Calculations with CHGNet 0.3.0 in the chgnet package gave the Debye temperature, elastic constant C44, elastic constant C12 and Poisson's ratio shown here. The table contains 11 crystals that contain cadmium.

```
crystal      structure  elastic Debye temperature (K)  C44 (GPa)  C12 (GPa)  Poisson's ratio
BaCd2Sb2         P-3m1                          34.72        0.5       23.1             0.48
BaCd2P2          P-3m1                         155.59        9.2       31.8             0.37
BaCd2As2         P-3m1                          92.67        6.0       34.0             0.44
MgCd2O3           P3m1                         218.31        9.9       72.7             0.43
MgCd2CuO4          R3m                         258.72       13.0       74.9             0.40
CdCO3             R-3c                         314.83       23.2       85.2             0.38
CdO           wurtzite                         208.43       18.9       89.8             0.42
CdPd           WC type                         158.44       15.8       92.6             0.43
ZnCdCo4O8        F-43m                         324.13       32.4      106.8             0.40
HfCd2      cubic Laves                         202.74       31.8      119.1             0.40
La2CdNiO6          R-3                         307.23       22.3      123.0             0.39
```

As a rule, a higher elastic constant C12 comes with a higher elastic constant C44. The trend is clear but not strict. Against the trend, the elastic constant C44 of CdPd is lower than that of CdCO3, at 15.8 GPa against 23.2 GPa. This holds although the elastic constant C12 of CdPd is higher, at 92.6 GPa against 85.2 GPa. The largest value of the elastic constant C44 is 32.4 GPa, for ZnCdCo4O8. The smallest is 0.5 GPa, for BaCd2Sb2. These calculations do not tell whether each crystal can be made. A few of them have only been described on paper.